### Density and volume per atom for a set of crystals that contain oxygen

This table collects calculated density and volume per atom for 8 crystals that contain oxygen. The calculations were carried out in UPET with PET-MAD-S 1.6. The mean atomic mass in the table is not a calculated result, as it follows directly from the chemical formula.

```
crystal          structure  density (g/cm³)  volume per atom (Å³)  mean atomic mass (u)
BaNbO3    cubic perovskite              6.7                  13.8                    56
SrLaGaO4              I4mm              6.4                  13.3                    51
GaInO2            P6_3/mmc              7.1                  12.7                    54
MgZn3O4              P-43m              5.0                  11.8                    36
ZrWO4                   Pc              8.5                  11.1                    57
TiO2                rutile              4.3                  10.4                    27
Li6TeO6                R-3              3.4                   9.8                    20
SiGeO4                Pmmm              5.3                   8.6                    27
```

Looking at the density, the two ends of the range are ZrWO4 at 8.5 g/cm³ and Li6TeO6 at 3.4 g/cm³. The data suggest that the density tends to increase with the mean atomic mass, even if not every crystal follows this. BaNbO3 and GaInO2 are a case where the tendency fails, since BaNbO3 has the higher mean atomic mass (56 u compared with 54 u) but a density that is lower (6.7 g/cm³ compared with 7.1 g/cm³). The volume per atom of BaNbO3 is 13.8 Å³, whereas that of GaInO2 is 12.7 Å³. This is why BaNbO3 is less dense even though its atoms are heavier, as density is simply the mean atomic mass divided by the volume per atom.